The table below lists minimum direct gap and ionisation energy for 15 films with (010) faces, calculated with PBEsol+D3 in GPAW. Geometries come from an earlier relaxation with PBEsol.

| crystal | crystal structure | film | minimum direct gap (eV) | ionisation energy (eV) |
|---|---|---|---|---|
| AlGaInAs3(010) | Imm2 | 8.2 Å | 1.17 | 5.04 |
| Al2BAs2P(010) | – | 11 Å, P at the surface | 0.75 | 4.70 |
| MgGeAs2(010) | Pna2_1 | 12.6 Å | 1.33 | 5.21 |
| MgCd3Se2S2(010) | Cm | 8.4 Å | 1.86 | 6.09 |
| AlGaAsP(010) | Pmc2_1 | 13.6 Å | 1.18 | 5.17 |
| Al2BAs3(010) | – | 11 Å, As at the surface | 0.74 | 4.63 |
| ZnGeN2(010) | Pna2_1 | 9.6 Å | 1.70 | 6.11 |
| Na2ZnGeO4(010) | C222_1 | 7.7 Å | 2.40 | 4.91 |
| Ga5As3P2(010) | Cm | 3.9 Å | 1.79 | 5.38 |
| Si2GeSnC2(010) | Cm | 6.9 Å | 0.46 | 4.82 |
| Ge2SiN4(010) | P2_1/m | 7.6 Å | 1.03 | 5.91 |
| SiGeO4(010) | Cmmm | 12.3 Å | 2.36 | 7.81 |
| SnSiO4(010) | P2_1/c | 4.6 Å | 2.14 | 7.92 |
| In3SbAsP(010) | Cm | 8.7 Å | 0.97 | 4.91 |
| AlGa2In3As3P3(010) | Cm | 18.3 Å | 0.88 | 4.80 |

Crystals with a higher ionisation energy mostly have a larger minimum direct gap as well. The tendency does not hold for Ge2SiN4(010) and Na2ZnGeO4(010). With ionisation energy values of 5.91 eV and 4.91 eV, the minimum direct gap of Ge2SiN4(010) is smaller: 1.03 eV against 2.40 eV. The 3 entries that contain oxygen have an average minimum direct gap of 2.30 eV, compared with 1.16 eV for all other entries.